Calculations with SevenNet-0 in SevenNet 0.13.0 were carried out for 9 crystals of space group R3 that contain oxygen, and the resulting Poisson's ratio, elastic constant C11 and Young's modulus are tabulated below.

| crystal | Poisson's ratio | C11 (GPa) | Young's modulus (GPa) |
|---|---|---|---|
| Li2NbAsO6 | 0.339 | 193 | 69.33 |
| Fe2RuBiO6 | 0.351 | 179 | 102.34 |
| Ti2MnCdO6 | 0.359 | 254 | 124.69 |
| Cd2SiGeO6 | 0.360 | 286 | 127.51 |
| Sc2FeRuO6 | 0.349 | 220 | 133.02 |
| Al2GeSnO6 | 0.320 | 281 | 170.40 |
| Mg2ZrGeO6 | 0.284 | 271 | 179.46 |
| ScAl2SbO6 | 0.273 | 287 | 192.69 |
| Al3InO6 | 0.287 | 363 | 248.31 |

The highest Poisson's ratio in the table is found for Cd2SiGeO6, at 0.360, and the lowest Poisson's ratio for ScAl2SbO6, at 0.273. As a rule, though not without exceptions, the Young's modulus is lower for those crystals whose Poisson's ratio is higher.

Exceptions do occur. For Cd2SiGeO6, a Poisson's ratio of 0.360 is found together with a Young's modulus of 127.51 GPa, and for Li2NbAsO6, a Poisson's ratio of 0.339 together with a Young's modulus of 69.33 GPa. Thus Cd2SiGeO6 has the higher Poisson's ratio, but its Young's modulus is higher. For the 3 crystals that contain aluminium, the Poisson's ratio averages 0.293. The remaining crystals average 0.340.